# Calculated Young's modulus, density and mean nearest-neighbour distance of crystals that contain nickel

Listed are 9 crystals that contain nickel with their Young's modulus, density and mean nearest-neighbour distance, as calculated by rev-vdW-DF2 in VASP.

\begin{tabular}{lrrrr}
\hline
crystal & structure & Young's modulus (GPa) & density (g/cm³) & mean nearest-neighbour distance (Å) \\
\hline
NiPt3 & Cu3Au type & 233.97 & 18.65 & 2.73 \\
ScNiSb & half-Heusler & 168.44 & 6.66 & 2.63 \\
NiPd3 & Cu3Au type & 165.06 & 11.22 & 2.70 \\
NiO & I4/mmm & 153.13 & 6.96 & 2.06 \\
NiH2O2 & P-3m1 & 102.37 & 4.05 & 1.20 \\
NiCl2 & CdI2 type & 43.20 & 3.70 & 2.38 \\
NiCl2 & R-3m & 42.70 & 3.68 & 2.38 \\
NiBr2 & CdI2 type & 37.76 & 5.22 & 2.53 \\
NiBr2 & R-3m & 37.18 & 5.20 & 2.53 \\
\hline
\end{tabular}

Of the crystals listed, NiPt3 has the highest Young's modulus, at 233.97 GPa, and NiBr2 (R-3m) the lowest, at 37.18 GPa. A general tendency is seen: as the density becomes higher, the Young's modulus mostly becomes higher too. One departure from this is found for NiBr2 (CdI2 type) compared with NiH2O2. The density is higher for NiBr2 (CdI2 type) (5.22 g/cm³ against 4.05 g/cm³), but the Young's modulus is lower (37.76 GPa against 102.37 GPa).